### Calculated gap between filled and empty levels and maximum atomic spin moment for point defects in crystals that contain oxygen

This table holds gap between filled and empty levels and maximum atomic spin moment of 12 point defects in crystals that contain oxygen. Each value is a PBEsol0 result from VASP 6.6.1. Geometries were taken from PBE relaxations done before these calculations.

```
crystal    crystal structure                                      defect  gap between filled and empty levels (eV)  max. spin moment of an atom (μB)
LiScBi2O7                 C2                                     14.3% N                                     1.909                              0.83
InHO2                 Pmn2_1                  Zn-doped, cell of 32 atoms                                     0.000                              0.21
AlInCdO4                 R3m                In vacancy, cell of 27 atoms                                     0.966                              0.56
Na2PtO3                 Fddd                  Al-doped, cell of 24 atoms                                     0.621                              0.27
ZrTiPb2O6               Pmm2                                     8.33% P                                     0.000                              0.31
AlGaO3                    Cm  Ga vacancy (6-fold site), cell of 29 atoms                                     1.372                              0.68
ScGaCu2O4              P-3m1                Cu vacancy, cell of 31 atoms                                     0.000                              0.24
Zr3GeO8                I-42m                  Ta-doped, cell of 24 atoms                                     1.864                              0.68
MgZn3O4                 P3m1                   N-doped, cell of 32 atoms                                     0.000                              0.45
MgZnO2                  P3m1                   N-doped, cell of 32 atoms                                     0.000                              0.57
W3MoO12                   P4   W vacancy (site 3 of 3), cell of 31 atoms                                     1.094                              0.41
Mg3ZnO4               P4/mmm                  Cu-doped, cell of 32 atoms                                     3.512                              0.72
```

Sorting by gap between filled and empty levels brings out a trend. A larger gap between filled and empty levels generally means a larger maximum atomic spin moment. Al-doped Na2PtO3 and N-doped MgZn3O4 go against this. Al-doped Na2PtO3 has the larger gap between filled and empty levels (0.621 eV against 0.000 eV), yet its maximum atomic spin moment is smaller: 0.27 μB against 0.45 μB.